For 12 films that contain germanium, the surface energy, ionisation energy, mean nearest-neighbour distance and minimum direct gap were calculated with PBE in GPAW. The values are collected in the following table.

| crystal | crystal structure | film | surface energy (J/m²) | ionisation energy (eV) | mean nearest-neighbour distance (Å) | minimum direct gap (eV) |
|---|---|---|---|---|---|---|
| Si3Ge4C(11-20) | P3m1 | 7.6 Å | 0.718 | 4.8 | 2.225 | 0.56 |
| Si2GeC(100) | Pmn2_1 | 3.4 Å | 0.798 | 4.9 | 1.939 | 1.08 |
| Si3GeC4(010) | Cm | 7.1 Å | 0.932 | 5.0 | 1.743 | 0.36 |
| Ge4SnTe4S(010) | Cm | 6.3 Å | 0.286 | 4.9 | 2.649 | 0.67 |
| GeSnSe2(11-20) | R3m | 8.2 Å | 0.167 | 4.8 | 2.651 | 0.97 |
| Sc2GeTe3Se(010) | Imm2 | 8.8 Å | 0.298 | 4.6 | 2.722 | 0.79 |
| CdGeAs2(110) | I-42d | 4.3 Å | 0.383 | 5.3 | 2.447 | 0.95 |
| Ge3C(11-20) | P6_3mc | 9.1 Å | 0.476 | 4.3 | 2.109 | 0.24 |
| Mg2Ge(111) | antifluorite | 7.4 Å | 0.566 | 3.4 | 2.738 | 0.74 |
| Ge4SnC(11-20) | P3m1 | 7.8 Å | 0.325 | 4.4 | 2.275 | 0.22 |
| GePbSe2(110) | P4/mmm | 6.0 Å | 0.025 | 4.4 | 2.665 | 0.99 |
| GeSn2C(11-20) | R3m | 7.9 Å | 0.509 | 4.2 | 2.300 | 0.35 |

Among these crystals, Si3GeC4(010) has the highest surface energy, at 0.932 J/m², and GePbSe2(110) the lowest, at 0.025 J/m². A crystal with a higher surface energy usually has a smaller mean nearest-neighbour distance, with some exceptions.

One counterexample is Mg2Ge(111), whose surface energy of 0.566 J/m² is higher than that of Ge4SnTe4S(010) (0.286 J/m²). Its mean nearest-neighbour distance of 2.738 Å is nevertheless larger than the 2.649 Å found for Ge4SnTe4S(010). Splitting the table by whether the crystals contain silicon gives a mean surface energy of 0.816 J/m² for those 3 and 0.337 J/m² for the rest.